**A table of films with (110) faces with their electron affinity, mean nearest-neighbour distance, ionisation energy and band gap**

The table below lists the electron affinity, mean nearest-neighbour distance, ionisation energy and band gap of 11 films with (110) faces, all calculated with PBEsol in GPAW 26.7.0.

| crystal | crystal structure | film | electron affinity (eV) | mean nearest-neighbour distance (Å) | ionisation energy (eV) | band gap (eV) |
|---|---|---|---|---|---|---|
| BN(110) | zinc blende | 5.1 Å | 4.1 | 1.482 | 6.5 | 2.5 |
| CdS(110) | zinc blende | 12.4 Å | 4.5 | 2.478 | 6.0 | 1.5 |
| CuCl(110) | zinc blende | 11.2 Å | 3.9 | 2.249 | 5.4 | 1.5 |
| BP(110) | zinc blende | 14.4 Å | 5.2 | 1.936 | 5.5 | 0.3 |
| CsLi2Cl3(110) | Cmcm | 14.6 Å | 1.6 | 2.506 | 7.0 | 5.3 |
| AlCuS2(110) | I-42d | 7.4 Å | 3.9 | 2.222 | 5.6 | 1.7 |
| SnS2(110) | I-42d | 13.6 Å | 5.0 | 2.370 | 6.5 | 1.5 |
| Cs2PtBr6(110) | Fm-3m | 11.3 Å | 5.0 | 2.741 | 6.3 | 1.3 |
| GaP(110) | zinc blende | 9.7 Å | 4.5 | 2.357 | 5.4 | 0.9 |
| GaCuTe2(110) | I-42d | 4.2 Å | 3.8 | 2.525 | 5.0 | 1.2 |
| Pb3Te2Se(110) | I4/mmm | 6.3 Å | 3.5 | 2.921 | 4.4 | 0.9 |

The ionisation energy ranges from 4.4 eV for Pb3Te2Se(110) up to 7.0 eV for CsLi2Cl3(110). Crystals with a higher ionisation energy mostly have a larger band gap as well. BP(110) and GaCuTe2(110) go against the tendency. Although the ionisation energy of BP(110) is higher (5.5 eV versus 5.0 eV), its band gap is smaller than that of GaCuTe2(110) (0.3 eV versus 1.2 eV).